Below, the effective electron mass and band gap are listed for 11 crystals of four elements. These values were obtained from calculations with TASK in GPAW. The crystal structures had been relaxed with HSE06 before these calculations were made. Unlike the other columns, the mean atomic mass follows from the formula and not from the calculations.

| crystal | structure | electron mass (mₑ) | mean atomic mass (u) | band gap (eV) |
|---|---|---|---|---|
| GaInCu2S4 | I-42m | 0.2 | 55 | 1.08 |
| Zr2HfSiC4 | P3m1 | 0.5 | 55 | 1.31 |
| CaMgPb2P4 | I-4 | 0.3 | 75 | 1.32 |
| AlGaCu2Se4 | I-4 | 0.2 | 67 | 1.53 |
| ZnCdPbSe3 | P3m1 | 0.7 | 104 | 2.16 |
| CaAu2SiS4 | I222 | 0.3 | 74 | 2.70 |
| AlCd2AgS4 | I-42m | 0.3 | 61 | 2.75 |
| Ba2TaAsO6 | Fm-3m | 0.8 | 63 | 2.94 |
| LuScV2O8 | I-4m2 | 1.2 | 37 | 3.71 |
| Ba2TaAlO6 | Fm-3m | 0.9 | 58 | 4.71 |
| LuScAs2O8 | I-4m2 | 0.8 | 41 | 5.60 |

The band gap and the effective electron mass broadly rise together: the crystals with a larger band gap mostly have a larger effective electron mass. An exception is seen with AlGaCu2Se4 and Zr2HfSiC4: AlGaCu2Se4 has the larger band gap (1.53 eV against 1.31 eV), yet its effective electron mass (0.2 mₑ) is smaller than that of Zr2HfSiC4 (0.5 mₑ). Averaged over the 4 crystals that contain oxygen, the effective electron mass comes to 0.9 mₑ. The other crystals give a mean of 0.4 mₑ.